The table below lists the elastic constant C33, formation energy and elastic constant C13 of 6 crystals of space group R-3c, calculated with SevenNet-0+D3(BJ) in SevenNet.

\begin{tabular}{lrrr}
\hline
crystal & C33 (GPa) & formation energy (eV/atom) & C13 (GPa) \\
\hline
LuScO3 & 148.3 & -3.50 & 74.0 \\
TaCuO3 & 251.6 & -2.03 & 168.6 \\
NbCuO3 & 226.5 & -1.83 & 165.7 \\
LiBiO3 & 130.6 & -1.30 & 70.1 \\
CdCS3 & 54.0 & -0.10 & 45.2 \\
CdSe3C & 47.7 & 0.19 & 40.5 \\
\hline
\end{tabular}

- Of the crystals in the table, CdSe3C has the highest formation energy, at 0.19 eV/atom, and LuScO3 has the lowest, at −3.50 eV/atom.
- On the whole, the elastic constant C33 runs against the formation energy. Where the formation energy is higher, the elastic constant C33 is usually lower.
- Compare TaCuO3 with LuScO3. The former has the higher formation energy, −2.03 eV/atom against −3.50 eV/atom, but its elastic constant C33 is higher, 251.6 GPa against 148.3 GPa.